Sheets that contain phosphorus compared by mean nearest-neighbour distance and electron affinity

For 8 sheets that contain phosphorus the table gives mean nearest-neighbour distance and electron affinity, each value calculated at the rVV10 level with the unnamed code.

\begin{tabular}{lrrr}
\hline
crystal & form & mean nearest-neighbour distance (Å) & electron affinity (eV) \\
\hline
BP & 4 layers & 1.86 & 5.0 \\
AgBP2S6 & single layer & 2.06 & 4.6 \\
MnPS3 & 2 layers & 2.17 & 5.4 \\
MgPSe3 & 2 layers & 2.34 & 4.1 \\
SiP & 3 layers & 2.29 & 4.2 \\
GaAsP2Se6 & single layer & 2.38 & 4.4 \\
Ge3As2P & 2 layers & 2.45 & 4.3 \\
AlB3P4 & 2 layers & 1.94 & 5.0 \\
\hline
\end{tabular}

On the whole, the larger the electron affinity, the smaller the mean nearest-neighbour distance, as a rule rather than without fail. An exception is GaAsP2Se6: its electron affinity is larger than that of SiP (4.4 eV against 4.2 eV), yet its mean nearest-neighbour distance is larger (2.38 Å against 2.29 Å). If you run down the column, MnPS3 has the largest electron affinity at 5.4 eV, and MgPSe3 has the smallest at 4.1 eV.